**Computed formation energy and volume per atom for a set of crystals that contain arsenic**

The table lists the formation energy and volume per atom of 12 crystals that contain arsenic, calculated with r2SCAN+rVV10 in VASP 6.6.1.

| crystal | formation energy (eV/atom) | volume per atom (Å³) |
|---|---|---|
| Ca3Ag3AsP2 (P-62m) | -0.8808 | 20.178 |
| ScAsTe2Se (R3m) | -0.8205 | 26.546 |
| B6AsN5 (R32) | -0.7877 | 10.555 |
| NaMg2As2 (R-3m) | -0.4664 | 23.014 |
| NaAl2As2 (R-3m) | -0.3483 | 22.024 |
| MgGeAs2 (I-42d) | -0.3466 | 24.458 |
| In4AsP3 (Amm2) | -0.3457 | 26.123 |
| Al2B4As3N3 (Amm2) | -0.1498 | 15.187 |
| GeAs4Te6S (P-3m1) | -0.0154 | 26.804 |
| B2AsN (P-4m2) | -0.0120 | 9.537 |
| BAs (P6_3/mmc) | 0.3117 | 18.426 |
| InB2As3 (Fmm2) | 0.3596 | 21.490 |

No clear relation between volume per atom and formation energy is apparent in this table. With almost equal volumes per atom, 26.546 Å³ for ScAsTe2Se and 26.804 Å³ for GeAs4Te6S, the two crystals still differ markedly in formation energy: -0.8205 eV/atom against -0.0154 eV/atom.